Computed values for crystals that contain tantalum: density and volume per atom

Calculations with PBE in the unnamed plane-wave code give the density and volume per atom of the 9 crystals that contain tantalum listed in the table below. One column stands apart: the mean atomic mass is fixed by the formula and is not a result of the calculations.

| crystal | density (g/cm³) | volume per atom (Å³) | mean atomic mass (u) |
|---|---|---|---|
| Ta3AlN4 (I4/mmm) | 12.50 | 10.39 | 78 |
| Ca2Ta3O (P4mm) | 7.58 | 23.34 | 107 |
| TaAs (P6/mmm) | 10.50 | 20.24 | 128 |
| Ta4H3 (P222) | 14.93 | 11.55 | 104 |
| TaMo4 (Pm-3m) | 9.26 | 20.26 | 113 |
| Na2Ta (P6/mmm) | 5.76 | 21.79 | 76 |
| Cs2Ta2AlPt (P4/mmm) | 7.26 | 32.37 | 142 |
| Ta3Br (Cu3Au type) | 13.77 | 18.78 | 156 |
| TaBiTe4 (Cmmm) | 7.00 | 35.59 | 150 |

Of all the crystals in the table, TaBiTe4 has the largest volume per atom, 35.59 Å³, and Ta3AlN4 the smallest, 10.39 Å³. The volume per atom tends to run against the density. Crystals whose density is higher mostly show a smaller volume per atom, though not in every case. Exceptions exist, and Cs2Ta2AlPt and Na2Ta provide one. Although Cs2Ta2AlPt has the higher density of the two, 7.26 g/cm³ against 5.76 g/cm³, its volume per atom of 32.37 Å³ is larger than that of Na2Ta, 21.79 Å³. One might expect Cs2Ta2AlPt, with its larger volume per atom, to be the less dense crystal. It is the denser one because its mean atomic mass is 142 u, against 76 u for Na2Ta, and density is this mass divided by the volume per atom.